### Table of defect formation energy and maximum gap near the Fermi level for point defects in crystals that contain antimony

Calculated defect formation energy and maximum gap near the Fermi level are given here for 13 point defects in crystals that contain antimony. The method is PBE, and the program is GPAW.

| crystal | crystal structure | defect | defect formation energy (eV) | max. gap near the Fermi level (eV) |
|---|---|---|---|---|
| AlGa2Sb2As | Imm2 | Sb-on-As antisite, cell of 30 atoms | 0.3 | 0.20 |
| Sb2Te2Se | Pm | Se interstitial, cell of 31 atoms | 0.8 | 0.22 |
| Al6SbAs5 | P3m1 | As interstitial, cell of 37 atoms | 2.7 | 0.28 |
| Sb4Te3S3 | – | Sb-on-S antisite (6-fold site), sheet, cell of 20 atoms | 1.3 | 0.32 |
| GaSb3Te2Se4 | – | Te-on-Sb antisite (next to 6 Se), sheet, cell of 20 atoms | 1.1 | 0.33 |
| GeSb2Te3Se | – | Ge-on-Te antisite (next to 3 Ge and 3 Sb), sheet, cell of 28 atoms | 1.3 | 0.35 |
| Sb4Te5Se | – | Se-on-Sb antisite (next to 1 Se and 5 Te), sheet, cell of 20 atoms | 1.0 | 0.37 |
| Al3Ga2Sb2As3 | Cm | Al-on-Ga antisite (next to 3 As and 1 Sb), cell of 30 atoms | −0.2 | 0.42 |
| AlSb | Cmc2_1 | Al vacancy, −1% biaxial strain in the (10-10) plane, cell of 31 atoms | 2.2 | 0.67 |
| BiSb3Te3S3 | – | Sb-on-S antisite (next to 2 Bi and 1 Sb), sheet, cell of 20 atoms | 1.2 | 0.72 |
| Bi2Sb2Te3Se3 | – | Te-on-Se antisite (next to 1 Bi and 2 Sb), sheet, cell of 20 atoms | 0.1 | 0.74 |
| KSbS2 | C2/c | S-on-Sb antisite, cell of 32 atoms | 1.8 | 0.85 |
| Al2SbAs | P-4m2 | Sb-on-As antisite, cell of 32 atoms | 0.6 | 1.05 |

At 2.7 eV, the As interstitial in Al6SbAs5 has the highest defect formation energy in the table. At the other end stands the Al-on-Ga antisite in Al3Ga2Sb2As3, with −0.2 eV. No clear link between the defect formation energy and the maximum gap near the Fermi level appears in these data. The mean defect formation energy is 0.4 eV for crystals that contain gallium. There are 3 of them. The remaining crystals average 1.3 eV.

The defects are neutral. Their energies refer to atoms exchanged with the pure elements.